Results for crystals that contain lanthanum: Poisson's ratio and volume per atom

Calculations with MACE-MPA-0+D3(BJ) in MACE provided the Poisson's ratio and volume per atom of the 9 crystals that contain lanthanum collected in the following table. The column for mean atomic mass is derived from the composition of each crystal rather than from the calculations.

```
crystal            Poisson's ratio  volume per atom (Å³)  mean atomic mass (u)
LaAl2GaO6 (R3)                0.30                10.492                    36
La2Si2O7 (P2_1/m)             0.31                14.752                    41
La4SeSO12 (C2)                0.34                13.999                    48
LaIn2PO6 (P-3m1)              0.36                14.372                    50
KLaHfSnO6 (P4mm)              0.27                13.647                    57
LaLuS3 (P2_1/m)               0.30                24.657                    82
K2LaScTe4 (C2/m)              0.24                34.433                    97
K2LaLuTe4 (C2/m)              0.25                35.311                   113
LaInTe3 (P3m1)                0.39                36.910                   127
```

Within this table, the mean atomic mass and the Poisson's ratio show no clear relation to each other. The Poisson's ratio ranges from 0.24 for K2LaScTe4 to 0.39 for LaInTe3.